### Results for crystals of space group Pmmn that contain ruthenium: volume per atom and density

For 7 crystals of space group Pmmn that contain ruthenium, the table gives the volume per atom and density calculated with PBEsol in VASP. Mean atomic masses in the table follow from the formulas and are not results of the calculations.

| crystal | volume per atom (Å³) | density (g/cm³) | mean atomic mass (u) |
|---|---|---|---|
| AgRu | 14.89 | 11.65 | 104 |
| Ru3Sb | 14.81 | 11.91 | 106 |
| PtRu5 | 13.58 | 14.27 | 117 |
| Ni3Ru | 11.11 | 10.35 | 69 |
| RuC2 | 9.23 | 7.50 | 42 |
| RuB2 | 8.85 | 7.68 | 41 |
| Al2RuN3 | 8.78 | 6.21 | 33 |

The table shows a tendency for a higher mean atomic mass to go along with a larger volume per atom. Compared with AgRu, PtRu5 has the higher mean atomic mass (117 u against 104 u), yet its volume per atom, at 13.58 Å³ against 14.89 Å³, is smaller. Volume per atom ranges from 8.78 Å³ for Al2RuN3 to 14.89 Å³ for AgRu.